For each of 14 crystals of space group Cmmm, the table gives maximum zone-centre phonon frequency without LO shift, Debye temperature and Young's modulus. Values are results of SevenNet-0 calculations carried out with SevenNet 0.13.0. Calculations of this type do not show that all of these crystals can be made. Some have not been made and exist only on paper.

| crystal | max. phonon at Γ, no LO shift (cm⁻¹) | elastic Debye temperature (K) | Young's modulus (GPa) |
|---|---|---|---|
| KLiTa2O6 | 893.57 | 541 | 235.02 |
| Mo5B6 | 726.32 | 397 | 148.48 |
| La4TeSO4 | 482.66 | 217 | 53.35 |
| Sr3TiRu2O9 | 693.04 | 474 | 167.69 |
| CdSn2Pb3Te6 | 112.95 | 164 | 46.70 |
| Na2YS2F | 374.48 | 336 | 57.96 |
| YTaO4 | 770.73 | 426 | 167.13 |
| BaSrAl8 | 295.23 | 248 | 38.34 |
| GaFeCo2 | 247.86 | 328 | 116.85 |
| MnCo2Pd5 | 212.61 | 261 | 99.57 |
| YNbO4 | 741.63 | 470 | 150.29 |
| NaLiTa2O6 | 882.72 | 548 | 238.12 |
| Co3PtSi8 | 389.46 | 183 | 29.26 |
| TiNb3O8 | 622.89 | 532 | 188.90 |

In general, the Young's modulus is higher where the Debye temperature is higher. The relation is a tendency, not a rule. Na2YS2F and GaFeCo2 do not follow this tendency. Na2YS2F has the higher Debye temperature (336 K against 328 K), but its Young's modulus (57.96 GPa) is lower than that of GaFeCo2 (116.85 GPa).